In the table, calculated values of the maximum gap near the Fermi level, outward shift of the neighbours and defect formation energy are given for 6 point defects in crystals that contain palladium. The calculations were performed with VASP at the r2SCAN level.

```
crystal      crystal structure                                             defect  max. gap near the Fermi level (eV)  mean outward shift of neighbours (Å)  defect formation energy (eV)
PdS                     P4_2/m         Pd vacancy (site 1 of 3), cell of 31 atoms                               0.213                                 0.012                         2.663
PdS2                         –                 S vacancy, sheet, cell of 23 atoms                               0.747                                −0.217                         2.223
CsRbPdCl6                F-43m                       Rb vacancy, cell of 35 atoms                               1.508                                 0.069                         6.101
PdPt3S4                   Fmmm  Pd-on-Pt antisite (site 2 of 2), cell of 24 atoms                               0.309                                 0.010                         0.135
Rb4Ni3Pd3S8                 C2  Ni-on-Pd antisite (site 3 of 3), cell of 36 atoms                               1.150                                −0.133                        −0.056
K2PdCl4                 P4/mmm                       Pd vacancy, cell of 27 atoms                               2.685                                 0.145                         3.981
```

Crystals with a higher defect formation energy tend to have a larger outward shift of the neighbours as well. The S vacancy in PdS2 goes against this: its defect formation energy is higher than that of the Pd-on-Pt antisite in PdPt3S4 (2.223 eV against 0.135 eV), yet its outward shift of the neighbours is smaller (−0.217 Å against 0.010 Å). The largest outward shift of the neighbours in the table is found for the Pd vacancy in K2PdCl4 (0.145 Å), and the smallest for the S vacancy in PdS2 (−0.217 Å). Neutral defects are considered, with energies referred to exchange of atoms with the pure elements.